For this table we took 8 crystals that contain vanadium and ran r2SCAN calculations in VASP to get their density, density of states near the Fermi level and mean nearest-neighbour distance.

```
crystal    structure  density (g/cm³)  DOS within 0.2 eV of the Fermi level (states/eV per atom)  mean nearest-neighbour distance (Å)
VSi             Pnma            5.054                                                        0.8                                2.406
Ti2VN3        I4/mmm            5.642                                                        0.5                                2.061
V3Si           Pm-3n            5.851                                                        1.4                                2.410
TiNbVN3         P3m1            6.712                                                        0.6                                2.109
V6CoNi          Pm-3            7.082                                                        1.0                                2.377
VIrSi2        Pmc2_1            9.280                                                        0.4                                2.343
TaV2     cubic Laves           10.464                                                        1.3                                2.657
Ta3V2C5         C2/m           11.251                                                        0.5                                2.135
```

Of all the crystals, V3Si had the highest density of states near the Fermi level, 1.4 states/eV per atom, and VIrSi2 had the lowest density of states near the Fermi level, 0.4 states/eV per atom. We saw mean nearest-neighbour distance follow density of states near the Fermi level in the main, so that a higher density of states near the Fermi level usually went with a larger mean nearest-neighbour distance. An exception we marked was TiNbVN3. Its density of states near the Fermi level of 0.6 states/eV per atom was higher than the 0.4 states/eV per atom of VIrSi2, but its mean nearest-neighbour distance of 2.109 Å came out smaller than the 2.343 Å of VIrSi2.